# Overview of linear thermal expansion coefficient at 300 K and elastic constant C44 in crystals of space group P3m1

This table collects 8 crystals of space group P3m1. Their linear thermal expansion coefficient at 300 K and elastic constant C44 were calculated with VASP 6.6.1 at the PBEsol level.

| crystal | linear thermal expansion at 300 K (×10⁻⁶/K) | C44 (GPa) |
|---|---|---|
| MgZn2O3 | 3.98 | 35.55 |
| Ga3AsP2 | 5.16 | 44.05 |
| In2SbAs | 4.64 | 18.03 |
| MgZn2TeSe2 | 6.42 | 15.32 |
| YScN2 | 5.63 | 104.88 |
| Cd2TeS | 4.45 | 11.79 |
| Si7Ge | 2.42 | 46.67 |
| Ga2BAs3 | 6.00 | 47.76 |

Knowing the elastic constant C44 of a crystal here tells you little about its linear thermal expansion coefficient at 300 K. Among the crystals in the table, MgZn2TeSe2 has the largest linear thermal expansion coefficient at 300 K at 6.42 ×10⁻⁶/K, and Si7Ge has the smallest at 2.42 ×10⁻⁶/K.